## Crystals of space group P4mm that contain phosphorus compared by mean nearest-neighbour distance, formation energy, density of states near the Fermi level and density

The table lists the mean nearest-neighbour distance, formation energy, density of states near the Fermi level and density of 9 crystals of space group P4mm that contain phosphorus, calculated with PBEsol in Quantum ESPRESSO.

| crystal | mean nearest-neighbour distance (Å) | formation energy (eV/atom) | DOS within 0.2 eV of the Fermi level (states/eV per atom) | density (g/cm³) |
|---|---|---|---|---|
| Ru4BiP | 2.383 | 0.222 | 0.9 | 11.4 |
| Ru4SbP | 2.366 | 0.008 | 0.9 | 10.3 |
| Ru4AsP | 2.300 | -0.115 | 1.1 | 10.1 |
| BaPd2AsP | 2.626 | -0.801 | 0.4 | 7.3 |
| SrPd2AsP | 2.601 | -0.812 | 0.3 | 7.3 |
| Na2Mn2AsP | 2.502 | -0.373 | 0.6 | 4.3 |
| Ca2LaPC | 2.466 | -0.449 | 0.1 | 3.6 |
| Ca2LaGeP | 2.787 | -0.453 | 0.2 | 3.4 |
| Ca2LaSiP | 2.776 | -0.355 | 0.2 | 2.9 |

Crystals with a larger mean nearest-neighbour distance mostly have a lower formation energy. Ru4BiP and Ru4AsP go against it. Although the mean nearest-neighbour distance of Ru4BiP (2.383 Å) is larger than that of Ru4AsP (2.300 Å), its formation energy (0.222 eV/atom) is higher than the -0.115 eV/atom of Ru4AsP.

Compare Ca2LaGeP with SrPd2AsP as well. The mean nearest-neighbour distance of Ca2LaGeP is larger (2.787 Å versus 2.601 Å), while its formation energy is higher (-0.453 eV/atom versus -0.812 eV/atom), which is another exception. The formation energy grows at every step along Ru4AsP -0.115 eV/atom, Ru4SbP 0.008 eV/atom, Ru4BiP 0.222 eV/atom, where one element moves down its group. At 0.222 eV/atom, the formation energy of Ru4BiP is the highest. At -0.812 eV/atom, that of SrPd2AsP is the lowest. The 3 crystals that contain ruthenium have a mean formation energy of 0.038 eV/atom, the others one of -0.540 eV/atom.